Here are 11 elemental crystals with their Young's modulus, elastic constant C44, elastic constant C11 and elastic constant C12. None of these numbers were measured. They come from RPBE calculations run in GPAW 26.7.0.

| crystal | structure | Young's modulus (GPa) | C44 (GPa) | C11 (GPa) | C12 (GPa) |
|---|---|---|---|---|---|
| Ti | fcc | 99.6 | 58.83 | 128 | 91.16 |
| Ir | fcc | 530.9 | 249.39 | 563 | 219.21 |
| Pt | fcc | 141.7 | 60.04 | 281 | 201.84 |
| W | bcc | 375.8 | 142.41 | 497 | 193.90 |
| Fe | bcc | 186.0 | 84.06 | 241 | 131.73 |
| Cu | fcc | 120.8 | 70.11 | 153 | 105.82 |
| Si | diamond | 149.4 | 73.31 | 149 | 52.75 |
| Ag | fcc | 63.6 | 35.27 | 91 | 65.91 |
| Ni | fcc | 232.1 | 124.41 | 257 | 145.44 |
| V | bcc | 109.3 | 30.14 | 248 | 132.96 |
| Ru | fcc | 450.4 | 237.07 | 451 | 207.14 |

The elastic constant C44 ranges from 30.14 GPa for V up to 249.39 GPa for Ir. As a rule, the Young's modulus goes up with the elastic constant C44. It is a tendency, not a law. Not every crystal fits. Ti has a higher elastic constant C44 than V, 58.83 GPa against 30.14 GPa. Yet its Young's modulus is lower, 99.6 GPa against 109.3 GPa.